## Table of volume per atom and shear modulus for crystals of space group Cm

The table below lists the volume per atom and shear modulus of 10 crystals of space group Cm, all calculated with PET-MAD-S 1.6+D3(BJ) in UPET.

| crystal | volume per atom (Å³) | shear modulus (GPa) |
|---|---|---|
| Sc3AlIn2N6 | 11.095 | 136.52 |
| AlB5PN5 | 11.627 | 55.97 |
| Al3SbAsP | 23.702 | 36.94 |
| Zn2BeHg3Se6 | 24.641 | 20.40 |
| GeSn2Se4S2 | 23.851 | 18.84 |
| Ge2Sn2Se7S | 24.108 | 17.83 |
| Sb4Te3Se2S | 29.552 | 17.78 |
| GaInSeS | 25.348 | 17.35 |
| ZnCd2Te3 | 32.199 | 16.00 |
| Mg5PbSe3S3 | 25.752 | 11.28 |

Crystals with a larger volume per atom mostly show a lower shear modulus, although not every pair need follow this. The trend does not hold for Zn2BeHg3Se6 and GeSn2Se4S2. Although the volume per atom of Zn2BeHg3Se6 is larger (24.641 Å³ versus 23.851 Å³), its shear modulus (20.40 GPa) is higher than that of GeSn2Se4S2 (18.84 GPa). The shear modulus ranges from 11.28 GPa for Mg5PbSe3S3 to 136.52 GPa for Sc3AlIn2N6.